# Results for crystals that contain silicon: elastic constant C13, density of states near the Fermi level, Debye temperature and longitudinal speed of sound

The table lists the elastic constant C13, density of states near the Fermi level, Debye temperature and longitudinal speed of sound of 8 crystals that contain silicon, which we calculate with PBEsol in VASP.

| crystal | C13 (GPa) | DOS within 0.2 eV of the Fermi level (states/eV per atom) | elastic Debye temperature (K) | longitudinal speed of sound (km/s) |
|---|---|---|---|---|
| BaMgSi (P4/nmm) | 24 | 0.1 | 280 | 4.287 |
| CaRh2Si2 (I4/mmm) | 76 | 0.3 | 477 | 6.310 |
| CaSi2 (I4_1/amd) | 42 | 0.3 | 442 | 6.484 |
| W2Si3Ge (P4mm) | 101 | 0.1 | 572 | 6.656 |
| CaMgSi (P4/nmm) | 31 | 0.1 | 470 | 6.691 |
| Ti3Co3Si2Ge (P-62m) | 147 | 0.7 | 561 | 7.155 |
| W2MoSi6 (I4/mmm) | 99 | 0.1 | 655 | 7.497 |
| TiSiCN (P4/mmm) | 144 | 0.3 | 894 | 9.627 |

As a tendency, the table pairs a higher Debye temperature with a higher elastic constant C13. W2MoSi6 and Ti3Co3Si2Ge go against this tendency: W2MoSi6 has the higher Debye temperature (655 K against 561 K), yet its elastic constant C13 is lower, 99 GPa against 147 GPa. The elastic constant C13 ranges from 24 GPa for BaMgSi to 147 GPa for Ti3Co3Si2Ge.